## Values of work function, surface energy and density of states near the Fermi level calculated for films that contain gold

We calculated the work function, surface energy and density of states near the Fermi level of 6 films that contain gold with PBE in VASP 6.6.1 and list the results below.

```
crystal        crystal structure    film  work function (eV)  surface energy (J/m²)  DOS within 0.2 eV of the Fermi level (states/eV per atom)
Na2Au3(100)                 Immm   9.5 Å               3.861                  0.534                                                        0.2
In2Au3Bi(010)               C2/m   8.1 Å               4.136                  0.262                                                        0.4
In2Au(111)          antifluorite  15.5 Å               3.861                  0.461                                                        0.4
CrAu4(110)                  I4/m  13.9 Å               4.916                  0.992                                                        0.5
AuPd(110)                 P4/nmm   8.1 Å               5.214                  1.235                                                        1.0
MnCo2Au(110)                Pmm2   6.4 Å               4.653                  1.477                                                        1.0
```

No crystal in the table exceeds MnCo2Au(110) in surface energy, at 1.477 J/m², and none falls below In2Au3Bi(010), at 0.262 J/m². Crystals with a higher density of states near the Fermi level tend to have a higher surface energy as well. Compared with Na2Au3(100), In2Au3Bi(010) has a higher density of states near the Fermi level (0.4 states/eV per atom against 0.2 states/eV per atom) but a lower surface energy (0.262 J/m² against 0.534 J/m²), contrary to the trend.